Calculated with rVV10 in the unnamed code, the elastic constant C11, elastic constant C44, elastic constant C13 and lattice parameter a of 6 crystals of the CdI2 type are collected in the table below.

```json
[
  {"crystal": "GeCl2", "C11 (GPa)": 50, "C44 (GPa)": 8.05, "C13 (GPa)": 13.46, "a (Å)": 3.936},
  {"crystal": "SnSe2", "C11 (GPa)": 91, "C44 (GPa)": 8.87, "C13 (GPa)": 21.42, "a (Å)": 3.935},
  {"crystal": "GeSe2", "C11 (GPa)": 93, "C44 (GPa)": 6.44, "C13 (GPa)": 31.26, "a (Å)": 3.713},
  {"crystal": "HfSe2", "C11 (GPa)": 112, "C44 (GPa)": 11.22, "C13 (GPa)": 11.25, "a (Å)": 3.794},
  {"crystal": "TaSe2", "C11 (GPa)": 128, "C44 (GPa)": 13.99, "C13 (GPa)": 16.72, "a (Å)": 3.530},
  {"crystal": "SiSe2", "C11 (GPa)": 142, "C44 (GPa)": 9.31, "C13 (GPa)": 12.20, "a (Å)": 3.549}
]
```

The lattice parameter a and the elastic constant C11 tend to move in opposite directions: crystals with a larger lattice parameter a mostly show a lower elastic constant C11. Compare HfSe2 and GeSe2. Although the lattice parameter a of HfSe2 is larger (3.794 Å against 3.713 Å), its elastic constant C11 (112 GPa) is higher than the 93 GPa of GeSe2. Of all entries, GeCl2 shows the largest lattice parameter a and TaSe2 the smallest, with 3.936 Å and 3.530 Å respectively.